**Calculated density and volume per atom of crystals of space group P6_3/mmc**

The table lists the density and volume per atom of 8 crystals of space group P6_3/mmc. All values were calculated with LDA in SIESTA 5.4.2.

<table>
<tr><th>crystal</th><th>density (g/cm³)</th><th>volume per atom (Å³)</th></tr>
<tr><td>ZrS2</td><td>4.15</td><td>20.71</td></tr>
<tr><td>Mg2PtPb</td><td>9.37</td><td>19.97</td></tr>
<tr><td>ZnTe</td><td>5.85</td><td>27.40</td></tr>
<tr><td>MgAgBO3</td><td>5.24</td><td>10.09</td></tr>
<tr><td>GaCuO2</td><td>6.46</td><td>10.62</td></tr>
<tr><td>ZnS</td><td>3.90</td><td>20.74</td></tr>
<tr><td>ZnSe</td><td>5.53</td><td>21.66</td></tr>
<tr><td>TiS2</td><td>3.50</td><td>17.73</td></tr>
</table>

Sorting by volume per atom leaves the density scattered without a visible pattern. Mean atomic mass over volume per atom gives the density. Using u and Å³, a factor of 1.6605 turns this into g/cm³. The range of volume per atom runs from 10.09 Å³ for MgAgBO3 up to 27.40 Å³ for ZnTe.